The table lists maximum gap near the Fermi level and maximum shift of a host atom for 16 point defects in crystals that contain tantalum. We compute all values with r2SCAN in VASP.

```
crystal,crystal structure,defect,max. gap near the Fermi level (eV),max. shift of a host atom (Å)
Ta2O5,Cmmm,"Ta interstitial, cell of 29 atoms",2.1,1.3
LuScTa2O8,P2,"Ta vacancy (site 1 of 2), cell of 23 atoms",2.9,0.8
Y2TaNbO8,C2,"O interstitial, cell of 25 atoms",3.8,0.6
Na3TaS4,P-43m,"Ta vacancy, cell of 31 atoms",1.1,0.5
TaAlO4,C2/m,"Ta-on-Al antisite, cell of 36 atoms",3.3,0.4
LuYTa2O8,C2,"Lu interstitial, cell of 25 atoms",3.0,0.4
YTaGe2O8,I-4m2,"O vacancy (site 1 of 2), cell of 35 atoms",2.9,0.3
Lu2TaNbO8,P2,"Lu vacancy (site 1 of 2), cell of 23 atoms",2.8,0.3
K3TaNb2O9,Amm2,"H interstitial, cell of 31 atoms",2.2,0.3
TaFeSb,half-Heusler,"Sb-on-Fe antisite, cell of 24 atoms",0.5,0.2
Li2TaNbO6,R3,"Nb-on-Li antisite (site 2 of 2), cell of 40 atoms",2.8,0.2
Ta3NbO10,P1,"O vacancy (site 1 of 10), cell of 27 atoms",2.1,0.2
TaCu3S4,P-43m,"Ta vacancy, cell of 31 atoms",1.5,0.2
LaTaO4,P2_1/c,"O vacancy (site 3 of 4), cell of 23 atoms",2.7,0.2
YScTa2O8,P2,"Li interstitial, cell of 25 atoms",4.6,0.1
TaCu3Se4,P-43m,"Cu vacancy, cell of 31 atoms",1.8,0.0
```

We find no clear link between the maximum gap near the Fermi level and the maximum shift of a host atom for these crystals.